Crystals that contain iron: net spin moment per atom, Fermi velocity and density of states near the Fermi level

For 7 crystals that contain iron, the table gives the net spin moment per atom, Fermi velocity and density of states near the Fermi level that the unnamed code yields at the PBEsol level. The formula alone fixes the mean atomic mass, so the calculations do not affect it.

| crystal | structure | net moment per atom (μB) | mean atomic mass (u) | mean Fermi velocity (×10⁵ m/s) | DOS within 0.2 eV of the Fermi level (states/eV per atom) |
|---|---|---|---|---|---|
| MnAlFePt | F-43m | 1.01 | 83.21 | 1.519 | 0.6 |
| FeCuSe2 | R-3m | 0.68 | 69.33 | 3.774 | 0.7 |
| Fe2Ni | Immm | 1.91 | 56.79 | 3.104 | 0.8 |
| V2MnFe | P4/mmm | 0.13 | 53.17 | 2.578 | 0.9 |
| FeCo2Pd | Pmmm | 1.58 | 70.03 | 2.935 | 1.0 |
| FeNi3 | I4/mmm | 1.13 | 57.98 | 2.447 | 1.0 |
| FeNiAu2 | P4/mmm | 0.92 | 127.12 | 2.199 | 1.3 |

In this table, the Fermi velocity and the net spin moment per atom show no clear relation.